The density of states near the Fermi level, mean nearest-neighbour distance, work function and surface energy of films that contain molybdenum

Below, 7 films that contain molybdenum are compared by their density of states near the Fermi level, mean nearest-neighbour distance, work function and surface energy, each calculated with r2SCAN as implemented in the unnamed code.

```
crystal,crystal structure,film,DOS within 0.2 eV of the Fermi level (states/eV per atom),mean nearest-neighbour distance (Å),work function (eV),surface energy (J/m²)
Ti3Al2Mo(10-10),P-3m1,11.6 Å,0.6,2.6713,4.0,2.4
NbW2Mo3(100),C2/m,14.2 Å,0.6,2.6786,4.1,3.9
W3MoSi8(010),Cmmm,11.8 Å,0.3,2.5431,4.6,2.6
W2MoSi6(001),C2/m,13.4 Å,0.3,2.5377,4.0,2.9
TiMoC2(11-20),P-6m2,3.6 Å,0.6,1.9870,4.0,2.2
TiAl4Mo(001),C2/m,6.0 Å,0.6,2.6738,4.2,1.8
TaW3Mo(010),Fmm2,9.0 Å,0.7,2.7049,4.8,3.3
```

- On average, the work function comes to 4.1 eV for the 3 crystals that contain titanium and to 4.4 eV for the others.
- Looking down the table, the crystals with a larger mean nearest-neighbour distance mostly show a larger work function as well.
- Still, there are departures from the trend, such as NbW2Mo3(100) and W3MoSi8(010). Here NbW2Mo3(100) has the larger mean nearest-neighbour distance, at 2.6786 Å against 2.5431 Å, while its work function is smaller, at 4.1 eV against 4.6 eV.